Table of elastic constant C33, minimum optical phonon frequency and elastic constant C13 for crystals of three elements

I have now computed elastic constant C33, minimum optical phonon frequency and elastic constant C13 for 7 crystals of three elements with PBEsol+D3, running SIESTA, and the results are collected in the following table.

```
crystal   structure  C33 (GPa)  min. optical phonon at Γ (cm⁻¹)  C13 (GPa)
Li4NF        I4_1/a     127.33                            122.5       23.9
Rb3BrCl2      P-3m1      20.34                             49.9       12.1
Rb4HCl3      P4/mmm      35.50                             25.3        4.4
P2Te2Se        R-3m      60.97                             67.0       29.4
MgGeN2         P3m1     279.49                            144.8       60.9
Al4Se3S        P3m1      45.04                             25.5       14.5
Ga2TeSe       P-6m2      42.79                             21.9       18.5
```

Broadly, a crystal with a higher minimum optical phonon frequency also has a higher elastic constant C33 in these results. The trend does not hold for Rb3BrCl2 and Ga2TeSe. Although the minimum optical phonon frequency of Rb3BrCl2 is higher (49.9 cm⁻¹ compared with 21.9 cm⁻¹), its elastic constant C33 of 20.34 GPa is lower than the 42.79 GPa of Ga2TeSe.